## Change in volume per atom, distance to the site's neighbours and substitution energy of tin-doped crystals

The change in volume per atom, distance to the site's neighbours and substitution energy of 9 tin-doped crystals were calculated with MACE-MPA-0 in MACE, and the results are collected in the following table.

```
crystal    crystal structure                                                              defect  change in volume (%)  mean distance to neighbours (Å)  substitution energy (eV)
Th3Tl5                  Cmcm                                          Sn-doped, cell of 32 atoms                -0.111                             3.31                     -0.68
InCuF4                  C2/m                                          Sn-doped, cell of 30 atoms                 3.569                             2.43                      0.06
InB2N3                  P3m1                                          Sn-doped, cell of 48 atoms                 0.190                             2.12                      0.14
InAgSe2                 R-3m                                          Sn-doped, cell of 28 atoms                 0.306                             2.84                      0.20
GaInCu2O4              P-3m1                                          Sn-doped, cell of 32 atoms                 1.948                             2.14                      0.72
Al3As2P                 Imm2                                          Sn-doped, cell of 30 atoms                 0.776                             2.59                      1.13
BAs                 wurtzite  Sn-doped, −2% biaxial strain in the (0001) plane, cell of 36 atoms                 0.747                             2.21                      1.82
ScBAs2                    Cm                                          Sn-doped, cell of 36 atoms                 1.232                             3.13                      2.64
Hf2TiVN4                P2/m                                          Sn-doped, cell of 32 atoms                 2.458                             2.21                      4.77
```

- The distance to the site's neighbours ranges from 2.12 Å for Sn-doped InB2N3 up to 3.31 Å for Sn-doped Th3Tl5.
- If we compare the distance to the site's neighbours with the change in volume per atom, no clear pattern emerges from these crystals.
- Compare Sn-doped InB2N3 and Sn-doped GaInCu2O4. Their distance to the site's neighbours is almost equal (2.12 Å and 2.14 Å), while the change in volume per atom is 0.190 % for the first and 1.948 % for the second.